# Table of band gap and birefringence for crystals that contain barium

For 16 crystals that contain barium, band gap and birefringence were computed using LDA in VASP, and the results are collected below. Mean atomic masses come from the formulas, not from the calculations.

| crystal | structure | band gap (eV) | mean atomic mass (u) | birefringence, extraordinary less ordinary index |
|---|---|---|---|---|
| BaClF | half-Heusler | 5.767 | 63.9 | 0.0000 |
| Ba2ZrSnO6 | Fm-3m | 4.286 | 58.1 | 0.0000 |
| Ba2ScGaO4F2 | I4/mmm | 3.527 | 49.1 | −0.0745 |
| BaHf2PbO6 | I4mm | 3.422 | 79.8 | −0.0271 |
| BaZrO3 | cubic perovskite | 3.116 | 55.3 | 0.0000 |
| Ba2CaWO6 | I4/m | 2.891 | 59.5 | 0.0179 |
| BaLiTeF | P4/nmm | 2.496 | 72.7 | −0.1580 |
| Ba2HfTiO6 | P4mm | 2.454 | 59.7 | −0.0680 |
| BaSrZrTiO6 | F-43m | 2.363 | 46.0 | 0.0000 |
| Ba2CaMoO6 | I4/m | 2.255 | 50.7 | 0.0144 |
| BaLiH3 | cubic perovskite | 2.129 | 29.5 | 0.0000 |
| BaS | NiAs type | 2.108 | 84.7 | 0.0329 |
| BaTiO3 | R3m | 2.050 | 46.6 | −0.0620 |
| BaCaLi2H6 | Fm-3m | 1.645 | 19.7 | 0.0000 |
| BaSrZrPdO6 | F-43m | 1.356 | 51.9 | 0.0000 |
| BaSn2PbO6 | P4/mmm | 1.352 | 67.8 | −0.0217 |

No clear relation between birefringence and band gap shows up in this table. At 0.0329, the birefringence of BaS is the highest in the set, while BaLiTeF sits at the bottom with -0.1580. Splitting the table, the 3 crystals that contain fluorine give a mean birefringence of -0.0775, and the remaining ones -0.0087.